Minimum optical phonon frequency, maximum zone-centre phonon frequency without LO shift, mean nearest-neighbour distance and Fermi velocity, computed for crystals of space group P6/mmm

So what's in the table: 10 crystals of space group P6/mmm, with minimum optical phonon frequency, maximum zone-centre phonon frequency without LO shift, mean nearest-neighbour distance and Fermi velocity for each, worked out using r2SCAN in the unnamed code.

```
crystal,min. optical phonon at Γ (cm⁻¹),"max. phonon at Γ, no LO shift (cm⁻¹)",mean nearest-neighbour distance (Å),mean Fermi velocity (×10⁵ m/s)
ThNi2,92.67,234,2.57,3.0
BaGa2,80.27,192,2.90,3.4
ThZn2,111.41,191,2.80,3.5
Ta,-100.91,154,2.71,4.9
Nb,-165.17,198,2.66,4.9
LaCd2,74.07,133,3.11,5.1
LaAl2,150.30,336,2.89,5.2
LuB2,356.54,692,2.12,7.3
TaB2,409.34,805,2.00,9.1
NaAu2,27.72,176,2.80,13.5
```

Of all the crystals listed, LaCd2 comes out with the largest mean nearest-neighbour distance, 3.11 Å, while TaB2 has the smallest, 2.00 Å. Mean nearest-neighbour distance and maximum zone-centre phonon frequency without LO shift mostly pull in opposite directions in this table. One exception is BaGa2 against Ta: BaGa2 has the larger mean nearest-neighbour distance (2.90 Å versus 2.71 Å), but its maximum zone-centre phonon frequency without LO shift is higher, 192 cm⁻¹ versus 154 cm⁻¹.

In this table, a negative phonon frequency is how an imaginary frequency gets written down. If you see one, the structure isn't stable in this form.